Calculated with PBEsol in GPAW: band gap, work function and surface energy of 15 films that contain arsenic.

\begin{tabular}{lrrrrr}
\hline
crystal & crystal structure & film & band gap (eV) & work function (eV) & surface energy (J/m²) \\
\hline
LiZrSiAs(100) & P4/nmm & 7.3 Å & 0.00 & 3.968 & 1.82 \\
SrPdPtAs2(110) & P4/nmm & 6.6 Å & 0.00 & 4.019 & 0.91 \\
Hf2AsP(11-20) & P6\_3/mmc & 7.4 Å & 0.00 & 4.105 & 1.89 \\
In2SbAs(010) & Cm & 11.4 Å & 0.00 & 4.373 & 0.43 \\
As3P(10-11) & R-3m & 16.2 Å & 0.00 & 4.428 & 0.35 \\
LuNi4As2(001) & P4\_2/mnm & 3.7 Å & 0.00 & 4.466 & 1.69 \\
In2AsP(11-20) & R-3m & 5.9 Å & 0.00 & 4.639 & 0.81 \\
NiAs2(001) & C2/c & 7.9 Å & 0.00 & 4.831 & 1.13 \\
MnAs(100) & Pnma & 10.8 Å & 0.00 & 4.847 & 2.10 \\
Cu2As(100) & P4/nmm & 7.5 Å & 0.00 & 4.901 & 1.04 \\
ZnSnAs2(110) & I-42d & 6.2 Å & 0.00 & 4.913 & 0.68 \\
NbAs2(110) & C2/m & 6.2 Å & 0.00 & 4.992 & 1.52 \\
TaAsP(100) & C2/m & 4.0 Å & 0.00 & 5.192 & 1.34 \\
BeGeAs2(11-20) & P3m1 & 5.7 Å & 0.00 & 5.331 & 0.78 \\
MnAsO3(11-20) & R3m & 10.9 Å & 0.00 & 5.380 & 0.78 \\
\hline
\end{tabular}

In this table, surface energy and work function show no clear relation. Of all entries, MnAs(100) shows the highest surface energy (2.10 J/m²) and As3P(10-11) the lowest (0.35 J/m²).